For 7 crystals that contain aluminium, the effective hole mass, effective electron mass and band gap were calculated with WC using SIESTA. The results are given below. The calculations used structures previously relaxed with PBEsol. The mean atomic mass is not a calculated result but follows from the formula. Measured band gaps are usually larger than those obtained with WC.

\begin{tabular}{lrrrrr}
\hline
crystal & structure & mean atomic mass (u) & hole mass (mₑ) & electron mass (mₑ) & band gap (eV) \\
\hline
Al3GaIn2P6 & P31m & 47.2 & 0.30 & 0.323 & 1.44 \\
GaAlN2 & P3m1 & 31.2 & 0.66 & 0.240 & 2.80 \\
YAlO3 & Imma & 32.8 & 0.97 & 0.768 & 4.35 \\
AlInSO2 & P1 & 41.2 & 1.40 & 0.250 & 1.25 \\
Na3AlSeC & Ima2 & 31.2 & 1.61 & 0.170 & 0.51 \\
ScAl6InN8 & Cm & 27.1 & 2.10 & 0.323 & 2.65 \\
Al2Ga2GeO8 & C2/m & 30.3 & 2.86 & 0.332 & 2.89 \\
\hline
\end{tabular}

At 0.768 mₑ, the effective electron mass of YAlO3 is the largest in the set. That of Na3AlSeC, 0.170 mₑ, is the smallest. The band gap and the effective electron mass generally rise together across the table. GaAlN2 and Al3GaIn2P6 run against this tendency: GaAlN2 has the larger band gap (2.80 eV against 1.44 eV), yet its effective electron mass is smaller (0.240 mₑ against 0.323 mₑ). Averaged over the 3 crystals that contain oxygen, the effective electron mass is 0.450 mₑ, against 0.264 mₑ for the rest.